## Band gap, effective electron mass and effective hole mass of crystals of space group Pm

Using VASP 6.6.1, I obtained the band gap, effective electron mass and effective hole mass of 7 crystals of space group Pm at the PBE+D3 level. These calculated values are listed in the table. I took the crystal structures from earlier relaxations performed with PBE+D3(BJ).

```
crystal     band gap (eV)  electron mass (mₑ)  hole mass (mₑ)
GaIn3Se3S            0.47                0.09           0.158
GaIn3Se2S2           0.54                0.12           0.199
GaIn3SeS3            0.70                0.14           0.241
GaIn3S4              0.82                0.16           0.281
BiSb3S4Br4           1.59                0.38           0.786
Mg2CdHgI8            1.85                0.38           1.180
Bi3SbS4Br4           1.74                0.38           1.053
```

Averaged over the 4 crystals that contain indium, the effective electron mass is 0.13 mₑ. For the other crystals the mean is 0.38 mₑ. On the whole, the effective electron mass rises with the band gap: where the band gap is larger, the effective electron mass is mostly larger too. The band gaps reported here were obtained with PBE+D3, which usually underestimates band gaps compared with experiment. The calculations do not indicate which of these crystals can be synthesized, and some of them are purely hypothetical.